**Values of density, volume per atom and Fermi velocity obtained for crystals of space group P4/mmm**

Using Quantum ESPRESSO with LDA, the density, volume per atom and Fermi velocity were computed for 11 crystals of space group P4/mmm. The table below summarises the results.

```
crystal  density (g/cm³)  volume per atom (Å³)  mean Fermi velocity (×10⁵ m/s)
WO2F                6.90                  14.1                            6.63
Al2NiRh             7.36                  12.2                            4.93
Ga2InCu             7.91                  16.7                           12.19
Al2Pt               8.11                  17.0                            8.08
Al2Ir               8.27                  16.5                            8.62
ZrHfSiC             8.39                  15.3                            4.27
MnGa                8.46                  12.2                            4.86
Au2BiSb            13.42                  22.4                            8.79
AlCuPt2            15.04                  13.3                            6.02
TaAu3              19.38                  16.5                            6.91
Pt3Ru              19.92                  14.3                            3.76
```

A larger volume per atom was usually found in the crystals whose Fermi velocity was higher. Compared with Pt3Ru, Al2NiRh had a higher Fermi velocity, 4.93 ×10⁵ m/s against 3.76 ×10⁵ m/s, and yet a smaller volume per atom, 12.2 Å³ against 14.3 Å³, contrary to the tendency.

AlCuPt2 and ZrHfSiC formed another exception. Even though AlCuPt2 showed a higher Fermi velocity than ZrHfSiC (6.02 ×10⁵ m/s and 4.27 ×10⁵ m/s), the volume per atom calculated for AlCuPt2, 13.3 Å³, was smaller than the 15.3 Å³ calculated for ZrHfSiC. Of the crystals in the table, Ga2InCu had the highest Fermi velocity, at 12.19 ×10⁵ m/s, and Pt3Ru the lowest, at 3.76 ×10⁵ m/s. The volume per atom of Al2Ir was 16.5 Å³ and that of Au2BiSb was 22.4 Å³, a clear difference, while their Fermi velocity was nearly equal at 8.62 ×10⁵ m/s and 8.79 ×10⁵ m/s.